We calculated the minimum direct gap, mean nearest-neighbour distance and minimum optical phonon frequency of 9 crystals of space group R3m with PBE in VASP. The results are collected in the table below.

```
crystal  minimum direct gap (eV)  mean nearest-neighbour distance (Å)  min. optical phonon at Γ (cm⁻¹)
CsLiICl                    3.664                                3.102                           -61.03
CsNaICl                    3.512                                3.247                            43.52
CsRbICl                    3.805                                3.546                            45.36
CsKICl                     3.793                                3.447                            48.42
SnPbO2                     1.335                                2.235                            55.33
SrCaNCl                    2.138                                2.647                           105.63
Ga2O3                      1.693                                1.971                           120.31
GeS                        0.505                                2.554                           125.89
LiBS2                      1.149                                1.972                           127.64
```

The minimum optical phonon frequency is highest for LiBS2, at 127.64 cm⁻¹, and lowest for CsLiICl, at -61.03 cm⁻¹. The table shows a tendency for the minimum optical phonon frequency to decrease as the minimum direct gap increases. Some crystals do not fit this tendency. CsRbICl and CsLiICl do not follow this tendency. CsRbICl has the larger minimum direct gap (3.805 eV against 3.664 eV), but its minimum optical phonon frequency is higher (45.36 cm⁻¹ against -61.03 cm⁻¹). Consider the series CsLiICl -61.03 cm⁻¹, CsNaICl 43.52 cm⁻¹, CsKICl 48.42 cm⁻¹, CsRbICl 45.36 cm⁻¹. One element is replaced by the next one down the same group, but the minimum optical phonon frequency does not change in one direction only. Negative values in the phonon table are the usual way of writing imaginary frequencies. Their presence means the structure, as given, is not a stable one.